Computed values of transverse speed of sound, electronic permittivity and density for crystals of space group Pmmm

For this report I calculated the transverse speed of sound, electronic permittivity and density of 8 crystals of space group Pmmm with PBEsol, using VASP, and the results are collected in the table. The mean atomic mass in the table is not a result of my calculations. It follows directly from the formula of each crystal.

\begin{tabular}{lrrrr}
\hline
crystal & transverse speed of sound (km/s) & electronic relative permittivity & density (g/cm³) & mean atomic mass (u) \\
\hline
KNaTaNbO6 & 4.491 & 5.846 & 5.74 & 43 \\
TiSi2SnO8 & 5.025 & 4.810 & 5.03 & 29 \\
ZrHf2SnO8 & 3.569 & 4.729 & 7.74 & 58 \\
HfSi2GeO8 & 4.655 & 4.217 & 6.34 & 36 \\
SnSiO4 & 4.441 & 4.084 & 5.75 & 35 \\
Si2GeSnO8 & 4.978 & 3.991 & 5.57 & 31 \\
Si3SnO8 & 5.504 & 3.757 & 5.10 & 28 \\
KMgHBr2 & 2.311 & 3.400 & 3.27 & 45 \\
\hline
\end{tabular}

The transverse speed of sound ranges from 2.311 km/s for KMgHBr2 to 5.504 km/s for Si3SnO8. When I compared the mean atomic mass with the transverse speed of sound, a higher mean atomic mass was most of the time linked to a lower transverse speed of sound.

I noticed at least one case that does not fit. With 43 u, the mean atomic mass of KNaTaNbO6 is higher than the 35 u of SnSiO4, but the transverse speed of sound of KNaTaNbO6 is higher, at 4.491 km/s against 4.441 km/s. For the 5 crystals that contain silicon, I got a mean transverse speed of sound of 4.921 km/s, compared with 3.457 km/s for all other crystals in the table.